**Change in volume per atom and distance to the site's neighbours of point defects in crystals that contain sulfur**

Below are 8 point defects in crystals that contain sulfur. For each one, the table shows the change in volume per atom and distance to the site's neighbours that come out of our r2SCAN+D3(BJ) calculations in VASP.

```
crystal     crystal structure                      defect  change in volume (%)  mean distance to neighbours (Å)
Ga8Se5S3                 P3m1                    12.5% Si                  −1.2                           2.3923
W4Te2Se3S3               P3m1  Cl-doped, cell of 36 atoms                  −1.1                           2.4842
WMo3Se5S3                P3m1  As-doped, cell of 36 atoms                  −0.1                           2.5258
HfSeS                   P-3m1                     12.5% P                  −1.5                           2.5557
NbS2                      R3m                      25% Sb                   6.6                           2.6574
W4Te5S3                    Pm                    12.5% Ta                   0.5                           2.7360
ZrSeS                  P6_3mc  Sb-doped, cell of 24 atoms                   1.2                           2.8563
ZnIn2S4                   R3m                      25% Sb                   5.6                           2.8619
```

If we scan the distance to the site's neighbours column, ZnIn2S4 with 25% Sb comes out on top and Ga8Se5S3 with 12.5% Si ends up at the bottom. Change in volume per atom and distance to the site's neighbours tend to move together here: a larger change in volume per atom usually comes with a larger distance to the site's neighbours. Compare Cl-doped W4Te2Se3S3 with HfSeS with 12.5% P. With −1.1 % against −1.5 %, Cl-doped W4Te2Se3S3 has the larger change in volume per atom, yet its distance to the site's neighbours of 2.4842 Å comes out smaller than the 2.5557 Å we find for HfSeS with 12.5% P.